The following 6 crystals of space group Cm are listed with their formation energy, mean nearest-neighbour distance and density, as calculated in SevenNet 0.13.0 with SevenNet-l3i5.

```
crystal,formation energy (eV/atom),mean nearest-neighbour distance (Å),density (g/cm³)
Al2Ga3As5,-0.412,2.486,4.451
MgZnCd3Te5,-0.552,2.780,5.113
GaInSbP,-0.199,2.521,5.006
Sc2Ge2Te4S,-0.729,2.702,5.073
La2LuYO6,-3.458,2.271,6.959
Ga2InP3,-0.344,2.411,4.249
```

Density and formation energy tend to move in opposite directions: where density is higher, formation energy is mostly lower. Compare MgZnCd3Te5 and Sc2Ge2Te4S: density 5.113 g/cm³ against 5.073 g/cm³, formation energy -0.552 eV/atom against -0.729 eV/atom. Here the higher density comes with a formation energy that is higher. Mean density: 4.569 g/cm³ for the 3 crystals that contain gallium, 5.715 g/cm³ for the rest.